We calculated the volume per atom, density and formation energy of 15 crystals that contain carbon with WC, using SIESTA 5.4.2. The values are collected below.

```
crystal   structure  volume per atom (Å³)  density (g/cm³)  formation energy (eV/atom)
Na6TeC         Pmmm                31.872            1.808                       0.220
Si7C9            Pm                10.175            3.108                       0.395
BaC2         I4/mmm                22.275            4.009                       0.127
BaC2           R-3m                18.528            4.820                       0.148
ScZn3C2      P6/mmm                12.087            6.070                       0.610
Cr6C5          C2/m                 9.039            6.213                      -0.087
ZrVC2          R-3m                10.717            6.437                      -0.680
TiNbCN       P4/mmm                10.354            6.687                      -1.357
Zr4Sn2CN      P-3m1                17.422            7.486                      -1.148
HfTiC2         C2/m                11.233            9.253                      -0.984
ZrHfCN         C2/m                12.167           10.090                      -1.654
TiTaCN       P4/mmm                10.303           10.267                      -1.404
Ta2NbC3        Ima2                12.007           11.313                      -0.163
NbW2MoC4       Pmm2                10.605           11.833                      -0.250
Hf4C3N        Pm-3m                12.074           13.135                      -1.400
```

Hf4C3N has the highest density, at 13.135 g/cm³. Na6TeC has the lowest, at 1.808 g/cm³. There is a general tendency for the formation energy to be lower in crystals where the density is higher. Ta2NbC3 and TiNbCN break the pattern. Ta2NbC3 has the higher density, 11.313 g/cm³ to 6.687 g/cm³, but its formation energy is higher, -0.163 eV/atom to -1.357 eV/atom. NbW2MoC4 and Zr4Sn2CN form a further exception. NbW2MoC4's density is higher, at 11.833 g/cm³ against 7.486 g/cm³, and still its formation energy is higher: -0.250 eV/atom against -1.148 eV/atom for Zr4Sn2CN. Averaged over the 3 crystals that contain hafnium, the density is 10.826 g/cm³. For the rest it is 6.671 g/cm³.